# A table of formation energy and mean nearest-neighbour distance for crystals that contain arsenic

SIESTA 5.4.2 calculations at the vdW-DF-C09 level supplied the formation energy and mean nearest-neighbour distance of the 7 crystals that contain arsenic collected here. One column stands apart: the mean atomic mass follows from the composition, not from the calculations.

| crystal | structure | formation energy (eV/atom) | mean nearest-neighbour distance (Å) | mean atomic mass (u) |
|---|---|---|---|---|
| GaIn4As3N2 | R3m | −0.0569 | 2.31 | 78.2 |
| Al4SbAs3 | Amm2 | −0.3763 | 2.50 | 56.8 |
| GaIn3Sb2As2 | R3m | −0.1081 | 2.66 | 100.9 |
| In4SbAs3 | Amm2 | −0.1275 | 2.67 | 100.7 |
| TaNb2AsO10 | Pm | −2.3422 | 1.85 | 43.0 |
| InB7As3P5 | Cm | −0.1045 | 2.03 | 35.6 |
| Ga4SbAs3 | Amm2 | −0.2406 | 2.50 | 78.2 |

- TaNb2AsO10 has the smallest mean nearest-neighbour distance in the set, 1.85 Å, while that of In4SbAs3 is the largest, at 2.67 Å.
- Sorting the table by mean atomic mass reveals a broad trend: crystals with a higher mean atomic mass mostly have a larger mean nearest-neighbour distance too.
- GaIn4As3N2 and Al4SbAs3 do not fit the pattern. The mean atomic mass of GaIn4As3N2, 78.2 u, is higher than that of Al4SbAs3, 56.8 u, but its mean nearest-neighbour distance is smaller: 2.31 Å versus 2.50 Å.